Using ABINIT, PBE+D3(BJ) calculations were carried out for 13 crystals of four elements. The table holds their calculated minimum direct gap and formation energy. The mean atomic mass in the table was not a calculated result but followed from the formula.

| crystal | mean atomic mass (u) | minimum direct gap (eV) | formation energy (eV/atom) |
|---|---|---|---|
| In4TeSeS2 (R3m) | 91 | 0.23 | −0.4582 |
| In4TeSe2S (R3m) | 97 | 0.27 | −0.4358 |
| Al2B2PN3 (P-6m2) | 19 | 0.83 | −0.3143 |
| GaBPN (P-6m2) | 31 | 0.90 | −0.0729 |
| As2IBrO2 (P4mm) | 65 | 1.23 | −0.7261 |
| AlB3PN3 (Pmm2) | 17 | 1.51 | −0.5294 |
| Al2InB3N6 (Amm2) | 24 | 1.69 | −0.4173 |
| Bi2IBrO2 (P4mm) | 109 | 2.00 | −1.2139 |
| Al2GaB3N6 (Cm) | 20 | 2.23 | −0.7998 |
| MgHgBr2Cl2 (Cm) | 76 | 2.29 | −1.2618 |
| Ca3Ga2Cl2O5 (I4/mmm) | 34 | 3.40 | −2.4451 |
| MgPbBr2Cl2 (Cm) | 77 | 3.68 | −1.5059 |
| GaH4NF4 (I4/mcm) | 16 | 5.26 | −1.6494 |

The minimum direct gap mostly fell as the formation energy rose across the table. Against this, GaBPN had a higher formation energy than In4TeSeS2 (−0.0729 eV/atom and −0.4582 eV/atom), while its minimum direct gap was larger (0.90 eV and 0.23 eV). The 3 crystals that contain chlorine had a mean formation energy of −1.7376 eV/atom. The others had a mean of −0.6617 eV/atom. The formation energy was highest for GaBPN, with −0.0729 eV/atom, and lowest for Ca3Ga2Cl2O5, with −2.4451 eV/atom.